In this section we turn to 15 crystals that contain cobalt, whose net spin moment per atom outside the frozen 4f shells and volume per atom were calculated with PBE using VASP and are set out in the table below. Of the quantities in the table, only the mean atomic mass is not a calculated result, being given by the formula of each crystal. Because PBE usually overestimates volumes slightly, the densities obtained with it are generally a little too low.

| crystal | mean atomic mass (u) | net moment per atom, without frozen 4f (μB) | volume per atom (Å³) |
|---|---|---|---|
| Tb8Ga3Co (P6_3mc) | 128.3 | 0.0 | 25.5 |
| Tb6InCo2 (Immm) | 131.8 | 0.0 | 25.4 |
| NdCd10Co2 (Cmcm) | 106.6 | 0.2 | 20.9 |
| NdGa3Co (Pm-3m) | 82.5 | 0.0 | 17.9 |
| SmGa4Co (Cmcm) | 81.4 | 0.0 | 17.6 |
| Tb4Co4Ge7 (I4/mmm) | 92.0 | 0.0 | 17.1 |
| HoGa2Co2 (Fddd) | 84.4 | 0.0 | 16.6 |
| Tb2Co3Ge5 (C2/c) | 85.8 | 0.1 | 16.4 |
| DyCo2AsP (Cmcm) | 77.3 | 0.2 | 15.8 |
| TmCoP (Pnma) | 86.3 | 0.2 | 15.3 |
| SmHoCo4P4 (P4/mmm) | 67.5 | 0.0 | 14.0 |
| Er2Ta3Mn2Co12 (R-3m) | 89.2 | 0.9 | 14.0 |
| PrCo6Ge6 (Cmcm) | 71.6 | 0.0 | 14.0 |
| DyMn3CoB (P6/mmm) | 66.2 | 1.1 | 13.2 |
| Tb2YCo13C2 (P6/mmm) | 66.5 | 0.7 | 12.6 |

The volumes per atom range from 12.6 Å³ for Tb2YCo13C2 up to 25.5 Å³ for Tb8Ga3Co. Comparing the mean atomic mass with the volume per atom, one finds that the two mostly rise together, a higher mean atomic mass going with a larger volume per atom in most of the table. A departure from this tendency is seen for Er2Ta3Mn2Co12 and SmGa4Co. Of the two, Er2Ta3Mn2Co12 has the higher mean atomic mass, 89.2 u compared with 81.4 u, whereas its volume per atom, 14.0 Å³, is smaller than the 17.6 Å³ of SmGa4Co.